This table covers 7 carbon interstitials in crystals that contain copper. For each, it gives the maximum shift of a host atom and defect formation energy, calculated with MACE-MPA-0 in MACE 0.3.16.

| crystal | crystal structure | defect | max. shift of a host atom (Å) | defect formation energy (eV) |
|---|---|---|---|---|
| Al2Cu | CdI2 type | C interstitial, cell of 28 atoms | 0.090 | 0.9 |
| Cu | fcc | C interstitial, cell of 28 atoms | 0.106 | 2.7 |
| TaAl10Cu | R-3 | C interstitial, cell of 37 atoms | 0.124 | 0.9 |
| Al4CuRu | P4/mmm | C interstitial, cell of 25 atoms | 0.228 | 1.4 |
| Al3Cu2 | P-3m1 | C interstitial, cell of 31 atoms | 0.317 | 2.0 |
| Cr4AlCuS8 | F-43m | C interstitial, cell of 29 atoms | 0.944 | 3.3 |
| FeCu2SnSe4 | I-42m | C interstitial, cell of 33 atoms | 1.027 | 3.1 |

Crystals with a higher defect formation energy tend to have a larger maximum shift of a host atom. Compare the C interstitial in Cu with the C interstitial in Al4CuRu. The defect formation energy of the C interstitial in Cu is higher, at 2.7 eV against 1.4 eV. But its maximum shift of a host atom is smaller, at 0.106 Å against 0.228 Å. The C interstitial in FeCu2SnSe4 has the largest maximum shift of a host atom, 1.027 Å. The C interstitial in Al2Cu has the smallest maximum shift of a host atom, 0.090 Å. Only neutral defects are considered. The pure elements serve as the reservoirs for exchanged atoms.